The table covers 14 crystals of space group P4/mmm. Their net spin moments per atom were obtained from calculations with LDA in GPAW 26.7.0. The structures used here come from an earlier relaxation with PBEsol. The column for mean atomic mass is derived from the formula alone.

```
crystal     net moment per atom (μB)  mean atomic mass (u)
CoCu6Pt                          0.2                 79.41
Ta2CoRu                          0.0                130.48
FeNi9Pt2                         0.7                 81.19
AlFe2Co                          1.3                 49.40
Al5CoW2                          0.2                 70.19
La3Al2FeO9                       0.2                 44.70
Ti2FeCo                          0.0                 52.63
Ga2FeCo                          0.1                 63.56
MnFe3                            1.7                 55.62
Co5Pd                            1.4                 66.85
Fe2NiPd                          1.6                 69.20
AlFeCo2                          1.2                 50.17
Co9Ni2Pt                         1.3                 70.24
FePdPt2                          1.0                138.11
```

Al5CoW2 and Fe2NiPd are close in mean atomic mass, at 70.19 u and 69.20 u, yet their net spin moment per atom differs markedly, 0.2 μB for Al5CoW2 and 1.6 μB for Fe2NiPd. In this set, knowing the mean atomic mass gives no useful indication of the net spin moment per atom.